Calculated formation energy, minimum optical phonon frequency and Debye temperature of crystals of space group Imm2 that contain nitrogen

Calculated values of formation energy, minimum optical phonon frequency and Debye temperature are given below for 11 crystals of space group Imm2 that contain nitrogen. All were obtained with PET-OMAD-S in UPET 0.3.1.

```
crystal      formation energy (eV/atom)  min. optical phonon at Γ (cm⁻¹)  elastic Debye temperature (K)
Al2In3Sb3N2                     -0.0094                             20.3                          203.2
Ga3In2As3N2                     -0.0862                             43.9                          320.4
B3PN2                           -0.6337                            369.2                         1338.7
Al3PN2                          -0.9986                            203.0                          744.3
Ti2VMoN2                        -1.1109                            150.9                          550.2
LuScInN3                        -1.1519                            119.4                          534.9
Ti2WCN2                         -1.1683                            163.8                          653.7
Ti2VCN2                         -1.4374                            209.6                          863.0
ZrHf2CN2                        -1.6949                            134.9                          537.7
Zr4HfCN4                        -1.7937                            112.1                          588.4
ZrHf3TiN5                       -1.9357                            102.1                          533.8
```

The Debye temperature is highest for B3PN2, with 1338.7 K, and lowest for Al2In3Sb3N2, with 203.2 K. A higher minimum optical phonon frequency mostly goes with a higher Debye temperature.

The tendency does not hold for ZrHf2CN2 compared with Zr4HfCN4. With minimum optical phonon frequency values of 134.9 cm⁻¹ and 112.1 cm⁻¹, their Debye temperatures are 537.7 K and 588.4 K, so the Debye temperature of ZrHf2CN2 is lower. Among the 3 crystals that contain indium, the Debye temperature averages 352.8 K, against 726.2 K among the others.